Computed band gap on the k-point mesh and net spin moment per atom for a set of crystals that contain lanthanum

Using VASP 6.6.1 at the PBE+U level, we have calculated the band gap on the k-point mesh and net spin moment per atom of 12 crystals that contain lanthanum. The results are collected in the table below. A gap below 0.1 eV counts as zero.

```
crystal,structure,gap on the k-point mesh (eV),net moment per atom (μB)
La4Mn2NiO10,I4/mmm,0.0,0.588
RbLaNiO3,C2/m,2.6,0.000
Sr3LaVO6,C2/c,1.9,0.182
Ba2LaCr3O9,C2,0.7,0.467
Ca2LaMn4O8,Amm2,0.0,0.595
La4NiO7,C2/m,2.6,0.000
LaEuGa7Ni,P4mm,0.0,0.704
LaGd2Ni9,R-3m,0.0,1.113
La4VAgO8,Cmmm,0.8,0.000
NaLaCo2F8,I422,3.1,0.500
RbLaVO4,P4/nmm,2.0,0.000
La3EuPt5As8,Amm2,0.0,0.413
```

The 8 crystals that contain oxygen have a mean net spin moment per atom of 0.229 μB, compared with 0.682 μB for the remainder. In broad terms, the net spin moment per atom tends to be smaller where the band gap on the k-point mesh is larger. NaLaCo2F8 and La4VAgO8 run counter to this tendency. The band gap on the k-point mesh of NaLaCo2F8 (3.1 eV) exceeds that of La4VAgO8 (0.8 eV), whereas the net spin moment per atom of NaLaCo2F8 (0.500 μB) is larger than that of La4VAgO8 (0.000 μB).